For 13 crystals of space group P6_3/mmc, the net spin moments per atom were calculated with PBE using Quantum ESPRESSO 7.5, and the values are given below. The mean atomic mass in the table is not a result of the calculations but follows from the formula.

\begin{tabular}{lrr}
\hline
crystal & net moment per atom (μB) & mean atomic mass (u) \\
\hline
Mn2Sn & 2.11 & 76.20 \\
Co & 1.63 & 58.93 \\
Ba2Mn2Sb2O & 1.40 & 92.01 \\
Fe3Se2S & 1.22 & 59.59 \\
Mn3Ge & 1.22 & 59.36 \\
HfFe2 & 1.04 & 96.73 \\
YMnSe3 & 0.80 & 76.15 \\
YMnO3 & 0.80 & 38.37 \\
YMnS3 & 0.80 & 48.00 \\
Ni3Pd & 0.59 & 70.62 \\
Ni2Pd & 0.57 & 74.60 \\
TiCuBi & 0.32 & 106.80 \\
Co3W & 0.22 & 90.16 \\
\hline
\end{tabular}

For Mn2Sn a net spin moment per atom of 2.11 μB was obtained, the largest in the set, and for Co3W one of 0.22 μB, the smallest. The mean atomic mass does not follow the net spin moment per atom in any clear way here.